# Computed formation energy and volume per atom of crystals that contain zirconium

Below are 19 crystals that contain zirconium with their formation energy and volume per atom. Each value was calculated in Quantum ESPRESSO with PBEsol.

| crystal | structure | formation energy (eV/atom) | volume per atom (Å³) |
|---|---|---|---|
| Sr2ZrHfO6 | I4/m | -3.4380 | 13.600 |
| BaSrZr2O6 | R3m | -3.3688 | 14.414 |
| Ba2ZrNbO6 | Fm-3m | -3.1486 | 14.059 |
| Sr2ZrNbO6 | I4/m | -3.1350 | 13.268 |
| MgZrO3 | Pnma | -3.1222 | 11.379 |
| ZrNbO4 | P2_1/m | -2.9589 | 10.719 |
| SrZr2PbO6 | Cmmm | -2.9422 | 13.826 |
| Zr2TaGeO8 | P-4m2 | -2.7349 | 10.834 |
| Zr6NbN7 | R-3m | -1.8633 | 11.585 |
| ZrHf2TaN4 | P3m1 | -1.7544 | 11.206 |
| Zr5CrN6 | Pmmm | -1.7007 | 11.344 |
| Zr2Hf2CN2 | P2 | -1.4186 | 13.582 |
| ZrTiMoN3 | I4mm | -1.3831 | 10.380 |
| ZrVN | P4/nmm | -1.3541 | 12.478 |
| ZrSi2N4 | Pm | -1.1510 | 12.123 |
| ZrHfC2 | Imma | -0.9757 | 12.479 |
| ZrTiTaSi6 | P2 | -0.6225 | 14.758 |
| ZrTiSi2Ge2 | C2 | -0.5814 | 15.819 |
| ZrHfMo2C4 | C2/m | -0.5179 | 11.140 |

In this table, the formation energy says little about the volume per atom.